# Results for films with (110) faces that contain palladium: density of states near the Fermi level, work function, mean nearest-neighbour distance and surface energy

Calculated values of density of states near the Fermi level, work function, mean nearest-neighbour distance and surface energy follow for 8 films with (110) faces that contain palladium. Method: PBE. Program: GPAW.

\begin{tabular}{lrrrrrr}
\hline
crystal & crystal structure & film & DOS within 0.2 eV of the Fermi level (states/eV per atom) & work function (eV) & mean nearest-neighbour distance (Å) & surface energy (J/m²) \\
\hline
Pd(110) & fcc & 9.8 Å & 2.35 & 4.90 & 2.727 & 1.6 \\
Ti2Pd(110) & I4/mmm & 6.6 Å & 1.77 & 4.02 & 2.682 & 2.0 \\
PdIr(110) & P4/mmm & 9.7 Å & 1.53 & 5.24 & 2.679 & 2.1 \\
ScZnAlPd(110) & F-43m & 11.3 Å & 0.53 & 3.98 & 2.678 & 1.2 \\
MnAlNiPd(110) & P4mm & 6.3 Å & 0.47 & 4.56 & 2.490 & 1.4 \\
MnZnPd2(110) & Pmmm & 6.7 Å & 0.42 & 4.62 & 2.635 & 1.2 \\
LiGa2Pd(110) & Heusler & 8.8 Å & 0.36 & 3.67 & 2.644 & 0.7 \\
NiPdSiGe(110) & Pmm2 & 4.7 Å & 0.34 & 4.66 & 2.368 & 0.7 \\
\hline
\end{tabular}

Sorting by density of states near the Fermi level roughly sorts by surface energy too. A higher density of states near the Fermi level mostly means a higher surface energy. The trend fails for Pd(110) and PdIr(110). Of the two, Pd(110) has the higher density of states near the Fermi level, at 2.35 states/eV per atom against 1.53 states/eV per atom. Yet its surface energy of 1.6 J/m² is lower than the 2.1 J/m² of PdIr(110).